## Calculated volume per atom and shortest interatomic distance for crystals that contain phosphorus

This page collects the calculated volume per atom and shortest interatomic distance of 10 crystals that contain phosphorus, obtained with PBEsol in the unnamed code. The mean atomic mass follows from the formula alone and was not calculated.

```
crystal            volume per atom (Å³)  mean atomic mass (u)  shortest distance (Å)
B6P (R-3m)                          8.7                 13.69                   1.73
Ca3P2 (Pm-3m)                      28.8                 36.44                   2.62
CoP3 (Im-3)                        13.9                 37.96                   2.19
NbPS (Immm)                        15.8                 51.98                   2.22
NbP (CsCl type)                    14.6                 61.94                   2.67
MoP (P-6m2)                        14.1                 63.46                   2.44
WP2 (Cmc2_1)                       14.5                 81.93                   2.16
LaP (CsCl type)                    23.1                 84.94                   3.11
TaP (P-6m2)                        15.5                105.96                   2.52
BiP (zinc blende)                  32.9                119.98                   2.77
```

Where the shortest interatomic distance is larger, the volume per atom is usually larger too. NbP goes against this: its shortest interatomic distance is larger than that of NbPS (2.67 Å against 2.22 Å), yet its volume per atom is smaller (14.6 Å³ against 15.8 Å³). Ca3P2 and NbP have nearly the same shortest interatomic distance (2.62 Å and 2.67 Å) but clearly different volume per atom: 28.8 Å³ against 14.6 Å³.